**Computed mean nearest-neighbour distance, surface energy and ionisation energy of selected films with (100) faces that contain arsenic**

The table below lists the mean nearest-neighbour distance, surface energy and ionisation energy of 8 films with (100) faces that contain arsenic, all calculated with PBEsol in Quantum ESPRESSO 7.5.

| crystal | crystal structure | film | mean nearest-neighbour distance (Å) | surface energy (J/m²) | ionisation energy (eV) |
|---|---|---|---|---|---|
| In5Sb2As3(100) | I-4m2 | 4.4 Å | 2.6518 | 0.42 | 4.74 |
| Ga2In3SbAs4(100) | Imm2 | 4.2 Å | 2.5109 | 0.45 | 4.92 |
| GaInAs2(100) | Pmn2_1 | 4.2 Å | 2.4573 | 0.49 | 5.20 |
| Al3In2As5(100) | I-4m2 | 8.3 Å | 2.4842 | 0.68 | 5.13 |
| AlInAs2(100) | Pmn2_1 | 6.2 Å | 2.4936 | 0.69 | 5.27 |
| Ca4SbAsO(100) | I4mm | 4.6 Å | 2.5178 | 0.73 | 2.74 |
| Al2BSbAs2(100) | Imm2 | 5.8 Å | 2.2326 | 0.87 | 5.14 |
| TaAs(100) | I4_1md | 3.4 Å | 2.5146 | 1.92 | 4.98 |

In most cases a larger mean nearest-neighbour distance goes with a lower ionisation energy. One exception concerns AlInAs2(100) and Al2BSbAs2(100). The mean nearest-neighbour distance is larger for AlInAs2(100) (2.4936 Å) than for Al2BSbAs2(100) (2.2326 Å), while the ionisation energy of AlInAs2(100), at 5.27 eV, is higher than that of Al2BSbAs2(100), at 5.14 eV.